Computed values for films that contain nickel: density of states near the Fermi level and work function

The table lists the density of states near the Fermi level and work function of 19 films that contain nickel. The values were calculated with r2SCAN in VASP. The geometries come from an earlier relaxation with PBEsol.

| crystal | crystal structure | film | DOS within 0.2 eV of the Fermi level (states/eV per atom) | work function (eV) |
|---|---|---|---|---|
| NiSi2(110) | fluorite | 5.7 Å | 0.41 | 5.084 |
| CoNiB2(010) | Amm2 | 7.2 Å | 0.54 | 5.039 |
| NiAs2(100) | Pnnm | 7.0 Å | 0.46 | 4.908 |
| NiPdSi(11-20) | P3m1 | 7.9 Å | 0.55 | 4.885 |
| VNi3(100) | I4/mmm | 7.0 Å | 1.16 | 4.788 |
| NiIrGe2(010) | P2_1/m | 7.2 Å | 0.52 | 4.766 |
| Ni2CuSn(100) | Ama2 | 8.5 Å | 0.63 | 4.743 |
| TiNiSi(010) | Pnma | 5.4 Å | 1.17 | 4.583 |
| TiAlNiRu(110) | P4mm | 8.6 Å | 0.45 | 4.569 |
| NiCu6(001) | – | 8 Å, Cu at the surface | 0.41 | 4.549 |
| FeNi(001) | – | 9 Å, Fe at the surface | 0.61 | 4.474 |
| ZnNiSn2(10-10) | P-3m1 | 14.4 Å | 0.40 | 4.473 |
| FeNiB(110) | Fmmm | 3.6 Å | 0.66 | 4.454 |
| YNiSi3(100) | Cmmm | 3.9 Å | 0.55 | 4.428 |
| CoNi(11-20) | WC type | 6.1 Å | 0.98 | 4.390 |
| Co4Ni(001) | Immm | 12.2 Å | 0.91 | 4.331 |
| Al3Ni(010) | C2/m | 6.9 Å | 0.45 | 4.258 |
| LaMg2Ni(001) | Cmcm | 12.4 Å | 0.47 | 3.253 |
| ZrNi(110) | Cmcm | 9.3 Å | 0.73 | 2.866 |

The density of states near the Fermi level ranges from 0.40 states/eV per atom for ZnNiSn2(10-10) to 1.17 states/eV per atom for TiNiSi(010). No clear link between the density of states near the Fermi level and the work function appears in these data.